### Crystals that contain vanadium, calculated maximum atomic spin moment and volume per atom

In the table, 7 crystals that contain vanadium are given with their maximum atomic spin moment and volume per atom, which were obtained from PBE+U calculations in VASP. The mean atomic mass column is obtained from the formula alone, not from the calculations.

| crystal | structure | max. spin moment of an atom (μB) | volume per atom (Å³) | mean atomic mass (u) |
|---|---|---|---|---|
| NaVO3 | C2/c | 0.00 | 15.03 | 24.39 |
| La2VO5 | I4/m | 0.36 | 14.97 | 51.09 |
| TaVSb2O8 | P-1 | 0.00 | 14.31 | 50.28 |
| VMnAg4O6 | C2/c | 3.93 | 13.72 | 52.78 |
| Ca3VO4F | I4/mcm | 1.80 | 13.15 | 28.24 |
| VRePb2O6 | C2/m | 2.39 | 13.12 | 74.75 |
| KV4O8 | Cm | 1.84 | 11.83 | 28.53 |

A tendency can be seen for the volume per atom to be smaller in crystals whose maximum atomic spin moment is larger. An exception is found for VMnAg4O6 and KV4O8: the maximum atomic spin moment of VMnAg4O6 is larger (3.93 μB against 1.84 μB), yet its volume per atom is larger (13.72 Å³ against 11.83 Å³).